For this exercise, the band gaps of 12 crystals of space group Cm were calculated with PBE, using Quantum ESPRESSO, and collected in the table below. Before these calculations, the crystal structures had been relaxed with PBEsol. The column for mean atomic mass did not come from the calculations. It was worked out from the formula.

| crystal | mean atomic mass (u) | band gap (eV) |
|---|---|---|
| SiGeN2O | 28.95 | 3.635 |
| TaIn2SbO8 | 55.03 | 1.539 |
| Sc2AlN3 | 26.49 | 1.367 |
| Cd10Se9S | 93.34 | 0.601 |
| Y3Sc2Al3N8 | 34.35 | 0.553 |
| Ge5Te2Se2S | 80.84 | 0.324 |
| Ge3Sn2Se2S3 | 70.94 | 0.234 |
| Sr4MgTi3O10 | 37.69 | 0.000 |
| Tl5BiSb4 | 171.79 | 0.000 |
| CoNiPt6Si8 | 94.55 | 0.000 |
| In6SbAs4P | 95.11 | 0.000 |
| Ta3Nb3AsP5 | 87.61 | 0.000 |

When the crystals were compared by band gap and by mean atomic mass, a larger band gap was mostly matched by a lower mean atomic mass. For Cd10Se9S compared with Sr4MgTi3O10, the tendency was reversed. The band gap was 0.601 eV against 0.000 eV, while the mean atomic mass was 93.34 u against 37.69 u, so Cd10Se9S had the larger band gap and still the higher mean atomic mass. The 3 crystals that contain nitrogen had a mean band gap of 1.852 eV, against 0.300 eV for the rest.